Calculations with PET-OMAD-S in UPET provide the substitution energy and distance to the site's neighbours of the 10 point defects in crystals that contain lithium shown in the table below.

<table>
<tr><th>crystal</th><th>crystal structure</th><th>defect</th><th>substitution energy (eV)</th><th>mean distance to neighbours (Å)</th></tr>
<tr><td>Li2PtOsO6</td><td>R-3</td><td>V-doped, cell of 40 atoms</td><td>−4.42</td><td>1.866</td></tr>
<tr><td>LiC6</td><td>P6/mmm</td><td>Mg-doped, −3% biaxial strain in the (0001) plane, cell of 42 atoms</td><td>2.05</td><td>2.345</td></tr>
<tr><td>LiBeCuIr</td><td>F-43m</td><td>Pt-doped, cell of 32 atoms</td><td>−1.02</td><td>2.397</td></tr>
<tr><td>Li2HfMoO6</td><td>R3</td><td>W-doped, cell of 40 atoms</td><td>−1.05</td><td>1.927</td></tr>
<tr><td>LiBe2GePb</td><td>P4/nmm</td><td>As-doped, cell of 30 atoms</td><td>−0.10</td><td>2.363</td></tr>
<tr><td>LiBC</td><td>P6_3/mmc</td><td>Ag-doped, cell of 54 atoms</td><td>2.92</td><td>2.447</td></tr>
<tr><td>Li2ZnPd4Sn</td><td>R-3m</td><td>Ag-doped, cell of 32 atoms</td><td>1.13</td><td>2.717</td></tr>
<tr><td>LiBr</td><td>wurtzite</td><td>Cu-doped, cell of 36 atoms</td><td>2.72</td><td>2.437</td></tr>
<tr><td>LiHg3</td><td>P6_3/mmc</td><td>Mg-doped, +1.2% biaxial strain in the (0001) plane, cell of 24 atoms</td><td>0.39</td><td>3.081</td></tr>
<tr><td>LiAg2AsO4</td><td>I-42m</td><td>Cd-doped, cell of 32 atoms</td><td>−0.83</td><td>2.258</td></tr>
</table>

Within this set, the largest distance to the site's neighbours belongs to Mg-doped LiHg3 (3.081 Å), while the smallest distance to the site's neighbours is found for V-doped Li2PtOsO6 (1.866 Å). In general, the substitution energy increases with the distance to the site's neighbours, although the correspondence is not strict. Mg-doped LiHg3 departs from this trend. Its distance to the site's neighbours is larger than that of Cu-doped LiBr (3.081 Å against 2.437 Å), yet its substitution energy is lower (0.39 eV against 2.72 eV). Another such case is that of Pt-doped LiBeCuIr and Mg-doped LiC6. The distance to the site's neighbours of Pt-doped LiBeCuIr, 2.397 Å, is larger than that of Mg-doped LiC6, 2.345 Å, whereas the substitution energy of Pt-doped LiBeCuIr (−1.02 eV) is lower than that of Mg-doped LiC6 (2.05 eV). Although the distance to the site's neighbours of Pt-doped LiBeCuIr (2.397 Å) is close to that of Cu-doped LiBr (2.437 Å), their substitution energy differs markedly: −1.02 eV against 2.72 eV. Only neutral defects are treated here, and their energies are referenced to the pure elements with which atoms are exchanged.